The table below lists the band gap and net spin moment per atom of 14 crystals that contain bismuth, all calculated with r2SCAN in VASP. We did not relax the structures with the same method. They had been relaxed with PBE before these calculations.

```
crystal     structure  band gap (eV)  net moment per atom (μB)
Sr2RuBiO6      P4/mmm           0.00                       0.3
CoIrBi2O6        P4mm           0.00                       0.4
Sc2TiBiO6         R32           0.00                       0.1
DyLuPt2Bi2      P-4m2           0.00                       0.8
AlRuBi2O6        Pmm2           0.00                       0.1
BaVBi2         I4/mmm           0.00                       0.0
DyBi2ClO4      P4/mmm           0.50                       0.6
Sc2TiBiO6          R3           0.58                       0.1
Mn2BiI          P-6m2           0.72                       0.0
Cr2BiSbO6          R3           0.74                       0.6
AlFe2BiO6          R3           1.30                       0.0
AlFeBi2O6         R-3           1.48                       0.5
YCr2BiO6           R3           1.59                       0.6
LaFeBi2O6          R3           1.92                       0.5
```

Taken side by side, the band gap and the net spin moment per atom of these crystals scatter without a clear pattern. Of the crystals in the table, 3 contain iron. Their mean band gap is 1.57 eV, while the others have a mean of 0.38 eV.